Maximum shift of a host atom and outward shift of the neighbours of germanium vacancies

Below are the maximum shift of a host atom and outward shift of the neighbours of 17 germanium vacancies. All values were calculated with GFN1-xTB, using tblite.

```
crystal	crystal structure	defect	max. shift of a host atom (Å)	mean outward shift of neighbours (Å)
Si3Ge2Sn	Imm2	Ge vacancy (next to 4 Si), cell of 29 atoms	2.40	-0.66
Si3Ge3Sn2	Cm	Ge vacancy (next to 2 Ge and 2 Si), cell of 31 atoms	2.32	-0.62
SiGe2	P3m1	Ge vacancy (next to 1 Ge and 3 Si), cell of 23 atoms	2.29	-0.64
Si5Ge3	Pm	Ge vacancy (site 6 of 6), cell of 31 atoms	0.93	0.21
GeSn	P-3m1	Ge vacancy (next to 1 Ge and 3 Sn), cell of 31 atoms	0.82	-0.69
Si4GeSn	P-1	Ge vacancy, cell of 35 atoms	0.71	-0.44
Ge5C	C2/m	Ge vacancy (site 4 of 5), cell of 23 atoms	0.63	-0.20
Si3Ge4Sn	P3m1	Ge vacancy (next to 1 Ge and 3 Sn), cell of 31 atoms	0.59	-0.43
Si4Ge2SnC3	P3m1	Ge vacancy (4-fold site), cell of 29 atoms	0.53	-0.45
Si3GeSnC3	P3m1	Ge vacancy, cell of 31 atoms	0.50	-0.40
SiGe	Pm	Ge vacancy (site 1 of 8), cell of 31 atoms	0.29	-0.16
Si3Ge5	Pmm2	Ge vacancy (site 2 of 4), +0.75% biaxial strain in the (100) plane, cell of 31 atoms	0.22	-0.13
Si2Ge3Sn	I-4m2	Ge vacancy (next to 4 Si), cell of 53 atoms	0.19	-0.17
SiGe5	R3	Ge vacancy (site 5 of 6), cell of 23 atoms	0.19	-0.11
SiGe3	Cm	Ge vacancy (site 8 of 9), cell of 35 atoms	0.18	-0.09
SiGe4Sn	Imm2	Ge vacancy (site 2 of 4), cell of 29 atoms	0.14	-0.07
SiGe15	Pm	Ge vacancy (site 2 of 15), cell of 31 atoms	0.12	-0.11
```

The outward shift of the neighbours tends to fall as the maximum shift of a host atom rises. The Ge vacancy in Si5Ge3 and the Ge vacancy in Si2Ge3Sn run against this tendency. The Ge vacancy in Si5Ge3 has the larger maximum shift of a host atom, 0.93 Å against 0.19 Å, but its outward shift of the neighbours, 0.21 Å, is larger than the -0.17 Å of the Ge vacancy in Si2Ge3Sn.

Of the crystals in the table, 9 contain tin. Their mean outward shift of the neighbours is -0.44 Å, against -0.15 Å for the remaining ones. In the table, the Ge vacancy in Si5Ge3 has the largest outward shift of the neighbours, at 0.21 Å, and the Ge vacancy in GeSn has the smallest outward shift of the neighbours, at -0.69 Å.